The Young's modulus, volume per atom and longitudinal speed of sound given here for 7 crystals that contain antimony are calculated values (LDA, CP2K).

```
crystal,structure,Young's modulus (GPa),volume per atom (Å³),longitudinal speed of sound (km/s)
InSb,wurtzite,56.53,33.730,3.60
CdSnSb2,I-42d,54.75,33.195,3.54
In4Sb3P,Pmm2,63.41,31.312,3.84
AlSb,wurtzite,79.58,28.377,4.75
Al3GaSb2As2,Cmm2,93.67,25.175,5.04
AlGaSbAs,I2_12_12_1,95.36,25.029,4.86
SbP3,Pm,77.70,19.812,4.63
```

A larger volume per atom is mostly accompanied by a lower Young's modulus in this table. Compared with SbP3, Al3GaSb2As2 has a larger volume per atom (25.175 Å³ against 19.812 Å³) and nevertheless a higher Young's modulus (93.67 GPa against 77.70 GPa). With 33.730 Å³, the volume per atom of InSb is the largest in the set. With 19.812 Å³, that of SbP3 is the smallest.